Electron affinity, minimum direct gap and ionisation energy of films that contain indium

The table below holds the electron affinity, minimum direct gap and ionisation energy for 6 films that contain indium. All values are computed with HSE06 in VASP 6.6.1. I took the crystal structures as relaxed with PBEsol and did not relax them again.

<table>
<tr><th>crystal</th><th>crystal structure</th><th>film</th><th>electron affinity (eV)</th><th>minimum direct gap (eV)</th><th>ionisation energy (eV)</th></tr>
<tr><td>AlGaInP3(11-20)</td><td>P3m1</td><td>7.9 Å</td><td>3.884</td><td>2.32</td><td>5.908</td></tr>
<tr><td>YScIn2N4(11-20)</td><td>–</td><td>7 Å, Y at the surface</td><td>2.643</td><td>2.20</td><td>4.789</td></tr>
<tr><td>Al3GaIn2N6(10-10)</td><td>–</td><td>9 Å, In at the surface</td><td>3.603</td><td>2.20</td><td>5.796</td></tr>
<tr><td>InI(001)</td><td>Cmcm</td><td>14.1 Å</td><td>3.359</td><td>2.04</td><td>5.404</td></tr>
<tr><td>YSc2InN4(100)</td><td>I-4m2</td><td>11.6 Å</td><td>2.283</td><td>1.97</td><td>4.249</td></tr>
<tr><td>InBr(010)</td><td>Cmcm</td><td>12.1 Å</td><td>2.883</td><td>1.94</td><td>4.443</td></tr>
</table>

In this table AlGaInP3(11-20) reaches the largest electron affinity, 3.884 eV, while YSc2InN4(100) has the smallest electron affinity, 2.283 eV. I see a tendency for crystals with a higher ionisation energy to have a larger electron affinity too, with some exceptions. Compare YScIn2N4(11-20) with InBr(010). With 4.789 eV against 4.443 eV, YScIn2N4(11-20) has a higher ionisation energy, yet its electron affinity of 2.643 eV is smaller than the 2.883 eV of InBr(010). The 3 crystals that contain nitrogen have a mean electron affinity of 2.843 eV, the others one of 3.375 eV.